The table below lists the substitution energy and change in volume per atom of 9 vanadium-doped crystals. All values were calculated with PET-MAD-S 1.6 in UPET.

| crystal | crystal structure | defect | substitution energy (eV) | change in volume (%) |
|---|---|---|---|---|
| Mo3Ge | Pm-3n | V-doped, cell of 32 atoms | −0.5 | −0.599 |
| TaSiC2 | P3m1 | V-doped, cell of 36 atoms | −0.3 | 0.307 |
| Ta | bcc | V-doped, cell of 32 atoms | 0.0 | −0.731 |
| TaAs | I4_1md | V-doped, cell of 36 atoms | 0.2 | −0.591 |
| TaP | I4_1md | V-doped, cell of 36 atoms | 0.3 | −0.711 |
| Ta2NbC3 | P-3m1 | V-doped, cell of 24 atoms | 0.4 | −1.607 |
| TiTaNb2C2 | P3m1 | V-doped, cell of 24 atoms | 0.5 | −1.227 |
| ReWO6 | Fm-3m | V-doped, cell of 32 atoms | 0.6 | −1.325 |
| TiSiC2 | P3m1 | V-doped, cell of 36 atoms | 0.6 | −0.765 |

Among the crystals in the table, V-doped TaSiC2 has the largest change in volume per atom, at 0.307 %, and V-doped Ta2NbC3 has the smallest change in volume per atom, at −1.607 %. The change in volume per atom and the substitution energy vary largely in opposite directions: a larger change in volume per atom usually coincides with a lower substitution energy. V-doped TiSiC2 and V-doped Ta2NbC3 do not follow the tendency. The change in volume per atom is −0.765 % for V-doped TiSiC2 and −1.607 % for V-doped Ta2NbC3, so larger for V-doped TiSiC2, while the substitution energy of V-doped TiSiC2 (0.6 eV) is higher than that of V-doped Ta2NbC3 (0.4 eV). Although the change in volume per atom of V-doped Mo3Ge (−0.599 %) is close to that of V-doped TaAs (−0.591 %), the two crystals differ markedly in substitution energy: −0.5 eV against 0.2 eV.

The defects are neutral, and their energies correspond to the exchange of atoms with the elements in their pure form.